# Table of change in volume per atom, distance to the site's neighbours and density of states near the Fermi level for point defects in crystals that contain germanium

For each of 11 point defects in crystals that contain germanium, the table gives change in volume per atom, distance to the site's neighbours and density of states near the Fermi level. Values are results of r2SCAN calculations carried out with VASP 6.6.1.

| crystal | crystal structure | defect | change in volume (%) | mean distance to neighbours (Å) | DOS within 0.4 eV of the Fermi level (states/eV per atom) |
|---|---|---|---|---|---|
| Si3GeC2 | Cm | Al-doped, cell of 24 atoms | 0.58 | 2.00 | 0.09 |
| Si4GeC3 | P-43m | Ga-doped, cell of 64 atoms | 0.36 | 2.15 | 0.12 |
| Ge | diamond | 6.25% As | 1.61 | 2.53 | 0.19 |
| Ge3C2S2 | P3 | Cl-doped, cell of 28 atoms | 2.05 | 2.58 | 0.21 |
| PdPt3Si2Ge2 | Pm | 12.5% Al | -0.46 | 2.66 | 0.25 |
| Si5Ge6Pb | P3m1 | 20% Bi | 12.78 | 2.73 | 0.17 |
| TiGe2 | Fddd | 25% Hf | 2.75 | 2.84 | 0.34 |
| Ti4AlGeC2 | P-6m2 | Si-doped, cell of 32 atoms | -0.39 | 2.89 | 0.38 |
| GeSb2Te4 | R-3m | Bi-doped, cell of 28 atoms | 2.35 | 3.12 | 0.43 |
| Hf2Ge | I4/mcm | Sc-doped, cell of 24 atoms | 0.43 | 3.21 | 0.45 |
| Ac4LiHgGe2 | R-3m | 25% Ba | 1.77 | 3.45 | 0.72 |

A larger distance to the site's neighbours mostly goes with a higher density of states near the Fermi level in this set. Si5Ge6Pb with 20% Bi and Cl-doped Ge3C2S2 do not follow this tendency. Si5Ge6Pb with 20% Bi has the larger distance to the site's neighbours (2.73 Å against 2.58 Å), but its density of states near the Fermi level (0.17 states/eV per atom) is lower than that of Cl-doped Ge3C2S2 (0.21 states/eV per atom). The density of states near the Fermi level ranges from 0.09 states/eV per atom for Al-doped Si3GeC2 to 0.72 states/eV per atom for Ac4LiHgGe2 with 25% Ba.